For 8 crystals that contain zirconium, the density, mean nearest-neighbour distance and band gap below were calculated with PBEsol in Quantum ESPRESSO 7.5.

| crystal | density (g/cm³) | mean nearest-neighbour distance (Å) | band gap (eV) |
|---|---|---|---|
| ZrHfPb2O6 (P4/mmm) | 9.217 | 2.230 | 2.4 |
| ZrNb (P2_1/m) | 7.778 | 2.825 | 0.0 |
| Zr3HfO8 (Amm2) | 7.298 | 2.066 | 4.1 |
| ScZrCu2 (Pm) | 6.493 | 2.632 | 0.0 |
| Zr2HfTiO8 (P-1) | 6.173 | 2.011 | 2.5 |
| BaSrZr2O6 (R3m) | 5.799 | 2.205 | 3.3 |
| ZrSiO4 (R-3m) | 5.443 | 1.947 | 1.5 |
| ZrTi2MoSi4 (Pmm2) | 5.377 | 2.568 | 0.0 |

Where the band gap is larger, the mean nearest-neighbour distance tends to be smaller. An exception: BaSrZr2O6 has a larger band gap than ZrSiO4 (3.3 eV against 1.5 eV), and still its mean nearest-neighbour distance of 2.205 Å is larger than that of ZrSiO4, 1.947 Å. Those that contain oxygen, 5 in all, average 2.8 eV in band gap. The remaining crystals average 0.0 eV.

As a rule, PBEsol band gaps are smaller than measured band gaps.